### Films that contain cobalt: work function and density of states near the Fermi level

For 17 films that contain cobalt, the work function and density of states near the Fermi level were calculated with rev-vdW-DF2 using VASP. The results are given below. The geometries used here had been relaxed with PBEsol.

```
crystal             crystal structure                     film  work function (eV)  DOS within 0.2 eV of the Fermi level (states/eV per atom)
CoCuSi2(010)                        –  11 Å, Cu at the surface                4.22                                                       0.50
CoWP(010)                        Pnma                    3.7 Å                4.80                                                       1.00
Co2CuAgSi4(010)                     –  11 Å, Ag at the surface                3.93                                                       0.46
HfCo(110)                   CsCl type                    8.8 Å                4.16                                                       0.69
Al2CoCu(110)                   P4/mmm                    8.0 Å                4.88                                                       0.54
ZrCo2Si2(100)                  I4/mmm                    3.7 Å                4.80                                                       0.89
Li2Mg4CoAu(11-20)                R-3m                   11.3 Å                3.99                                                       0.56
Al3CoNi2(10-10)                 P-3m1                   17.5 Å                4.62                                                       0.64
CoNiSi2(010)                   Pmc2_1                   23.0 Å                4.46                                                       0.39
Co2NiSi6(11-20)                 P-3m1                    3.8 Å                4.90                                                       0.49
CoSi2(110)                   fluorite                    3.8 Å                5.02                                                       0.61
Co2CuAuSi4(010)                     –  11 Å, Au at the surface                4.52                                                       0.53
FeCoNi(11-20)                    P3m1                    6.2 Å                4.62                                                       1.23
Co2Ir7Ru5Si14(110)                  –  15 Å, Co at the surface                5.08                                                       0.50
FeCo2(11-20)                    P-6m2                    7.3 Å                4.50                                                       0.98
AlCo(10-10)                      R-3m                    6.2 Å                4.48                                                       1.01
V2MnCo(110)                    P4/mmm                    8.1 Å                4.84                                                       0.95
```

The density of states near the Fermi level ranges from 0.39 states/eV per atom for CoNiSi2(010) to 1.23 states/eV per atom for FeCoNi(11-20). Within this set, the density of states near the Fermi level does not follow the work function in any clear way. For the 8 crystals that contain silicon, the mean density of states near the Fermi level is 0.55 states/eV per atom. For the remaining crystals it is 0.84 states/eV per atom. Although Co2CuAuSi4(010) and FeCo2(11-20) differ little in work function, with 4.52 eV and 4.50 eV, the density of states near the Fermi level is 0.53 states/eV per atom for Co2CuAuSi4(010) and 0.98 states/eV per atom for FeCo2(11-20).